**A table of ionisation energy and minimum direct gap for films with (100) faces**

The table below lists the ionisation energy and minimum direct gap of 12 films with (100) faces, all calculated with rSCAN in VASP. Before these calculations, the structures were relaxed with PBEsol, a different method.

| crystal | crystal structure | film | ionisation energy (eV) | minimum direct gap (eV) |
|---|---|---|---|---|
| Hg3Te2Se(100) | I-4m2 | 6.8 Å | 5.2 | 0.817 |
| Ga3Sb2As(100) | I-4m2 | 4.2 Å | 5.0 | 0.971 |
| Si3Ge(100) | Fmm2 | 11.7 Å, H-capped | 4.7 | 1.107 |
| ZrSe2(100) | Pca2_1 | 10.0 Å | 4.3 | 1.178 |
| Pb5Te2Se3(100) | C2/m | 12.7 Å | 5.0 | 1.218 |
| Ag2Se(100) | P2_12_12_1 | 9.0 Å | 5.7 | 1.555 |
| ZnCd2Hg2S5(100) | Imm2 | 4.1 Å | 5.9 | 1.947 |
| Al2AsP(100) | Pmn2_1 | 3.9 Å | 6.1 | 2.394 |
| TiO2(100) | P4_2/mnm | 9.2 Å | 8.2 | 2.759 |
| TaNO(100) | C2/m | 12.4 Å | 7.2 | 2.834 |
| YNbO4(100) | P2_1 | 5.1 Å | 7.1 | 3.245 |
| GeO2(100) | P4_12_12 | 9.9 Å | 8.8 | 3.649 |

The minimum direct gap is largest for GeO2(100), at 3.649 eV, and smallest for Hg3Te2Se(100), at 0.817 eV. The ionisation energy and the minimum direct gap tend to rise together: where the ionisation energy is higher, the minimum direct gap is usually larger too.

Hg3Te2Se(100) and ZrSe2(100) go against this tendency. Hg3Te2Se(100) has the higher ionisation energy (5.2 eV against 4.3 eV), yet its minimum direct gap is smaller: 0.817 eV against 1.178 eV. For the 4 crystals that contain oxygen, the minimum direct gap averages 3.122 eV, whereas the remaining crystals have a mean of 1.398 eV.